For 14 point defects in crystals that contain titanium, the defect formation energy and outward shift of the neighbours were calculated with PET-OMAD-S, using UPET, and are collected in the table that follows.

```
crystal,crystal structure,defect,defect formation energy (eV),mean outward shift of neighbours (Å)
TiPt,Pmma,"Pt vacancy, cell of 31 atoms",1.387,0.0
Ti2Ag,I4/mmm,"Ag-on-Ti antisite, cell of 27 atoms",0.562,0.0
TiAg,P4/nmm,"Ag vacancy, cell of 31 atoms",1.205,0.0
Ti3WSi4,Pmm2,"Si-on-W antisite, cell of 32 atoms",0.404,0.0
Hf3TiN4,Pm-3m,"Hf-on-Ti antisite, cell of 32 atoms",-0.042,0.0
TiAs,P6_3/mmc,"As vacancy (site 1 of 2), cell of 31 atoms",3.477,0.0
TiSiC2,P3m1,"C-on-Si antisite (site 1 of 2), cell of 32 atoms",4.411,-0.2
TiNbRu2,Heusler,"Ti vacancy, cell of 31 atoms",1.814,0.0
TiNbAl6,Cmmm,"Ti vacancy, cell of 31 atoms",2.374,0.0
HfTiB4,P6/mmm,"B vacancy, cell of 23 atoms",2.933,0.1
ZrTiSi4,Amm2,"Si vacancy (site 2 of 4), cell of 29 atoms",1.152,0.0
Hf2Ti3CN4,R-3m,"Hf-on-Ti antisite (site 1 of 2), cell of 40 atoms",-0.047,0.0
Ti2CN,Pmmn,"C-on-N antisite, cell of 32 atoms",2.096,0.0
ZrTi2Pb3O9,Cm,"Pb-on-Ti antisite (5-fold site), cell of 30 atoms",7.795,0.2
```

Of the crystals in the table, the Pb-on-Ti antisite in ZrTi2Pb3O9 has the highest defect formation energy, at 7.795 eV, and the Hf-on-Ti antisite in Hf2Ti3CN4 the lowest, at -0.047 eV. No consistent connection between the outward shift of the neighbours and the defect formation energy can be discerned in these data. Averaged over the 3 crystals that contain nitrogen, the defect formation energy is 0.669 eV. For the remaining crystals the mean is 2.501 eV. We treat the defects as neutral and give their energies for the exchange of atoms with the pure elements.